The table lists the volume per atom, minimum direct gap and density of 7 crystals of space group Ima2. All values were calculated with PBE in Quantum ESPRESSO.

```
crystal	volume per atom (Å³)	minimum direct gap (eV)	density (g/cm³)
SiO2	18.4	5.80	1.8
SiGeO4	20.9	3.92	2.2
SnSiO4	24.0	2.39	2.4
K2Zn3P2Cl2	28.0	2.23	2.7
HfSiO4	25.6	4.52	2.9
K2Zn3P2Br2	28.3	2.25	3.2
K2Zn3P2I2	30.3	2.48	3.6
```

Crystals with a higher density mostly have a larger volume per atom as well. Compare HfSiO4 with K2Zn3P2Cl2. HfSiO4 has the higher density of the two, 2.9 g/cm³ against 2.7 g/cm³. Its volume per atom is still smaller, 25.6 Å³ against 28.0 Å³. This pair is an exception. The density follows from two quantities. These are the mean atomic mass and the volume per atom. The first is divided by the second. A factor of 1.6605 converts u/Å³ to g/cm³.